## Calculated mean nearest-neighbour distances for crystals of space group Cm

For 10 crystals of space group Cm, we compute the mean nearest-neighbour distances with PBEsol, using the unnamed code, and collect the results in the table below. The mean atomic mass does not come from the calculations. It follows directly from the chemical formula.

```
crystal     mean nearest-neighbour distance (Å)  mean atomic mass (u)
AlGaIn3P5                                2.4173                  59.6
ZrNb2Pb3O9                               2.1317                  69.5
LuAlGa2O6                                1.8643                  43.7
Ge7C                                     2.2256                  65.1
Zn4TeSe2S                                2.3996                  72.4
GaSb3P4                                  2.5392                  69.9
Ga7Sb4As3                                2.5164                  85.7
Sc3AlBN5                                 1.8689                  24.3
Cd3HgTeS3                                2.5626                  95.2
In3Ag5S4                                 2.4425                  84.3
```

Of all the crystals here, Cd3HgTeS3 shows the largest mean nearest-neighbour distance, at 2.5626 Å, while LuAlGa2O6 shows the smallest mean nearest-neighbour distance, at 1.8643 Å. As a rule, the table shows a higher mean atomic mass for crystals whose mean nearest-neighbour distance is larger. AlGaIn3P5 does not follow this trend. Its mean nearest-neighbour distance is larger than that of ZrNb2Pb3O9 (2.4173 Å against 2.1317 Å), but its mean atomic mass is lower (59.6 u against 69.5 u). GaSb3P4 and In3Ag5S4 also break the trend. The mean nearest-neighbour distance of GaSb3P4 is larger (2.5392 Å versus 2.4425 Å), yet GaSb3P4 has a lower mean atomic mass, 69.9 u against 84.3 u.